Computed mean nearest-neighbour distance and minimum direct gap across a set of films with (110) faces that contain sulfur

Using VASP, the mean nearest-neighbour distance and minimum direct gap of the 9 films with (110) faces that contain sulfur collected in this table were computed with r2SCAN.

```
crystal            crystal structure    film  mean nearest-neighbour distance (Å)  minimum direct gap (eV)
LaSO(110)                       Cmce   8.1 Å                                 2.20                    2.418
PbS(110)                   rock salt  10.4 Å                                 2.86                    0.276
AlCuS2(110)                    I-42d   7.4 Å                                 2.21                    2.334
GaInS3(110)                     C2/m  11.0 Å                                 2.30                    0.497
Ba2S3(110)                    I4_1md   4.2 Å                                 2.62                    2.303
ZrSeS(110)                      Imma   5.3 Å                                 2.47                    1.576
ZnCu2GeSe2S2(110)             Pmn2_1  10.0 Å                                 2.28                    1.276
ReMoTe2S2(110)                  Imm2  10.0 Å                                 2.47                    0.408
GaCuS2(110)                    I-42d  11.3 Å                                 2.25                    1.707
```

The smallest mean nearest-neighbour distance is found for LaSO(110) (2.20 Å), the largest mean nearest-neighbour distance for PbS(110) (2.86 Å). In most cases, a larger minimum direct gap goes together with a smaller mean nearest-neighbour distance. This does not hold for Ba2S3(110) compared with GaInS3(110). With a larger minimum direct gap, 2.303 eV versus 0.497 eV, Ba2S3(110) nonetheless has a larger mean nearest-neighbour distance, 2.62 Å versus 2.30 Å.